The calculations covered 7 point defects in crystals that contain oxygen. They were done in the unnamed code with HSE06+D3(BJ)-ATM. The table records the maximum atomic spin moment and maximum gap near the Fermi level for each. The crystal structures had been relaxed with r2SCAN before these calculations.

```
crystal     crystal structure                                             defect  max. spin moment of an atom (μB)  max. gap near the Fermi level (eV)
K6Si2O7                P2_1/c          K vacancy (site 1 of 3), cell of 29 atoms                             0.130                                4.88
MgZn5O6                    Cm                         Ag-doped, cell of 36 atoms                             0.358                                1.53
MgZnGe4O10               Amm2  Zn-on-Ge antisite (site 2 of 2), cell of 48 atoms                             0.388                                2.85
YScSiO5                    C2                   Y interstitial, cell of 33 atoms                             0.428                                4.61
Ba2CaMoO6                I4/m                         La-doped, cell of 30 atoms                             0.480                                2.46
YAlO3                    Pnma                       Al vacancy, cell of 39 atoms                             0.557                                5.89
YNbO4                    C2/c                        Y vacancy, cell of 23 atoms                             0.644                                2.25
```

Of all the crystals, the Y vacancy in YNbO4 reached the largest maximum atomic spin moment: 0.644 μB. The K vacancy in K6Si2O7 had the smallest maximum atomic spin moment: 0.130 μB. We looked for a link between maximum gap near the Fermi level and maximum atomic spin moment. The table showed none that was clear. Among the crystals that contain yttrium, 3 in all, the maximum atomic spin moment averaged 0.543 μB. The remaining crystals averaged 0.339 μB.